### Table of maximum atomic spin moment and density of states near the Fermi level for films that contain tin

Calculated maximum atomic spin moment and density of states near the Fermi level (method PBE, code CP2K) are tabulated for 9 films that contain tin. Geometries were taken from a prior relaxation with PBEsol.

```
crystal	crystal structure	film	max. spin moment of an atom (μB)	DOS within 0.2 eV of the Fermi level (states/eV per atom)
Ti3Sn(110)	Fm-3m	9.2 Å	0.0	1.3
Fe6SiSn(0001)	–	8 Å, Si at the surface	2.7	0.8
Fe3Sn(0001)	–	8 Å, Sn at the surface	2.6	0.8
Mn3Sn(0001)	P6_3/mmc	4.2 Å	3.2	1.2
NiSnTe2(001)	–	13 Å, Ni at the surface	0.0	0.9
MnNi2Sn(110)	Heusler	6.3 Å	4.2	0.6
GaFe6Sn(0001)	–	8 Å, Ga at the surface	2.7	0.8
CoSn(10-10)	P6/mmm	10.5 Å	0.0	0.9
MnSn2(101)	I4/mcm	4.1 Å	3.4	0.7
```

The 3 crystals that contain manganese have a mean maximum atomic spin moment of 3.6 μB. For the others, the mean is 1.3 μB. Across the table, the density of states near the Fermi level largely falls as the maximum atomic spin moment rises. The trend does not hold for Mn3Sn(0001) compared with Fe3Sn(0001). With a maximum atomic spin moment of 3.2 μB against 2.6 μB, Mn3Sn(0001) still has the higher density of states near the Fermi level, 1.2 states/eV per atom against 0.8 states/eV per atom.